Computed mean nearest-neighbour distance, formation energy and density across crystals that contain oxygen

I run SevenNet-l3i5 calculations in SevenNet 0.13.0 for 15 crystals that contain oxygen, and the table shows the resulting mean nearest-neighbour distance, formation energy and density. The column with the mean atomic mass needs no calculation beyond the formula.

| crystal | structure | mean nearest-neighbour distance (Å) | formation energy (eV/atom) | density (g/cm³) | mean atomic mass (u) |
|---|---|---|---|---|---|
| SrCdTeO | Cmcm | 2.5233 | -1.309 | 5.795 | 85.9 |
| BaSnO3 | R-3c | 2.2670 | -2.184 | 6.875 | 60.8 |
| SrCaZr2O6 | P4/mmm | 2.2578 | -3.124 | 4.617 | 40.6 |
| BaZrSnPbO6 | Pmm2 | 2.2165 | -2.309 | 7.248 | 65.0 |
| BaSrHfTiO6 | I-4 | 2.1673 | -3.234 | 6.697 | 54.7 |
| HfCdO3 | R3c | 2.1036 | -2.532 | 8.609 | 67.8 |
| TiO2 | fluorite | 2.0951 | -2.757 | 4.684 | 26.6 |
| CdSnO3 | C2/m | 2.0804 | -1.349 | 6.483 | 55.8 |
| Ti2O3 | Pnma | 2.0717 | -2.852 | 5.187 | 28.7 |
| HfSn3O8 | I-42m | 2.0385 | -1.991 | 7.764 | 55.2 |
| MgZn2O3 | P6_3mc | 1.9989 | -1.840 | 4.551 | 33.8 |
| GaHgO2 | Cmmm | 1.9913 | -1.141 | 6.779 | 75.6 |
| TaNbO5 | Amm2 | 1.9531 | -2.677 | 5.872 | 50.6 |
| Ta2Nb4O15 | Cm | 1.9465 | -2.585 | 5.725 | 46.4 |
| Al2O3 | Ia-3 | 1.8765 | -2.993 | 3.743 | 20.4 |

- BaSrHfTiO6 has the lowest formation energy, -3.234 eV/atom, and GaHgO2 the highest, -1.141 eV/atom.
- I see a tendency for the mean atomic mass to be higher in crystals whose formation energy is higher.
- TiO2 and BaSrHfTiO6 go against this: TiO2 has the higher formation energy (-2.757 eV/atom against -3.234 eV/atom), yet its mean atomic mass is lower, 26.6 u against 54.7 u.
- Another exception comes from MgZn2O3 and HfCdO3. The formation energy of MgZn2O3 is higher, at -1.840 eV/atom compared with -2.532 eV/atom for HfCdO3, but MgZn2O3 still shows a mean atomic mass of 33.8 u, which is lower than the 67.8 u of HfCdO3.